The table lists the band gap and volume per atom of 11 crystals of space group I-42m. All values were calculated with LDA in GPAW 26.7.0.

| crystal | band gap (eV) | volume per atom (Å³) |
|---|---|---|
| NaAg2BiS4 | 0.000 | 24.410 |
| CdAu2SnS4 | 0.000 | 22.965 |
| GaTlCu2S4 | 0.000 | 19.433 |
| In4BiP3 | 0.000 | 27.143 |
| ZnCu2GeS4 | 0.450 | 17.674 |
| AlGaCu2S4 | 0.927 | 17.788 |
| AlIn3P4 | 1.196 | 23.364 |
| Al4AsP3 | 1.255 | 20.632 |
| SrTi2PbO6 | 1.786 | 11.613 |
| BaCaTi2O6 | 2.023 | 11.613 |
| SrCaTi2O6 | 2.268 | 11.125 |

Where the volume per atom is larger, the band gap is usually smaller. AlIn3P4 and GaTlCu2S4 go against this. AlIn3P4 has the larger volume per atom (23.364 Å³ against 19.433 Å³), yet its band gap is larger (1.196 eV against 0.000 eV). The volume per atom of CdAu2SnS4 (22.965 Å³) is close to that of AlIn3P4 (23.364 Å³). Their band gap, however, differs clearly, at 0.000 eV against 1.196 eV.